The table below holds the elastic constant C11 and shear modulus of 14 crystals of space group P4mm, obtained from PET-OMat-S calculations performed in UPET 0.3.1. Mean atomic masses follow from the composition and are not outputs of the calculations.

```
crystal     mean atomic mass (u)  C11 (GPa)  shear modulus (GPa)
TaMoSi3Ge                     72     290.17               135.91
Ba2HfTiO6                     60     288.54                89.79
MnFeNi9Pt                     70     256.07                89.05
FeCo3Ni3Pd                    64     240.28                78.10
ScTaFeCo                      85     260.44                70.04
Co2NiCu4Pt                    78     286.01                69.98
Al3CoNiPt                     66     235.15                64.22
GaCoCuRu                      73     186.72                58.82
Hf2Si2PI                      95     191.16                51.30
PtIrSiGe                     122     199.29                48.56
AlCoCu2                       53     164.18                45.22
Co2Cu2AsP                     58     182.60                25.32
BaTaAl4Au4                   121     103.60                 9.38
CsRbICl                       95      17.33                 4.21
```

In most cases, the elastic constant C11 is higher where the shear modulus is higher. The trend does not hold for MnFeNi9Pt and Co2NiCu4Pt. Although the shear modulus of MnFeNi9Pt is higher (89.05 GPa versus 69.98 GPa), its elastic constant C11, 256.07 GPa, is lower than that of Co2NiCu4Pt, 286.01 GPa. Among these crystals, the elastic constant C11 of TaMoSi3Ge is highest, at 290.17 GPa. That of CsRbICl is lowest, at 17.33 GPa. These results say nothing about the synthesis of the crystals, and several of them exist only as computed structures.